### Table of mean nearest-neighbour distance, band gap and density for crystals that contain selenium

We calculated the mean nearest-neighbour distance, band gap and density of 9 crystals that contain selenium with r2SCAN, using VASP 6.6.1, and collected the results in the table below.

```
crystal             mean nearest-neighbour distance (Å)  band gap (eV)  density (g/cm³)
CaSe (P6_3/mmc)                                   2.894          2.915             3.09
MgZn3Se3S (Pm)                                    2.426          2.178             4.47
AlCdAsSe (R3m)                                    2.482          1.606             4.79
Mn2PbTe2Se (Imm2)                                 2.727          0.619             5.26
In4Cu4Se5S3 (Imm2)                                2.390          0.177             5.37
BaSe (CsCl type)                                  3.445          1.667             5.71
TiSe (WC type)                                    2.601          0.000             6.14
Cu4As2Se (P-6m2)                                  2.328          0.000             6.24
AuSbSe2 (P3m1)                                    2.570          0.000             6.69
```

On the whole, the band gap goes down as the density goes up: where the density is higher, the band gap is mostly smaller. The trend does not hold for BaSe and Mn2PbTe2Se. The density is 5.71 g/cm³ for BaSe and 5.26 g/cm³ for Mn2PbTe2Se, while the band gap is 1.667 eV for BaSe, which is larger than the 0.619 eV of Mn2PbTe2Se.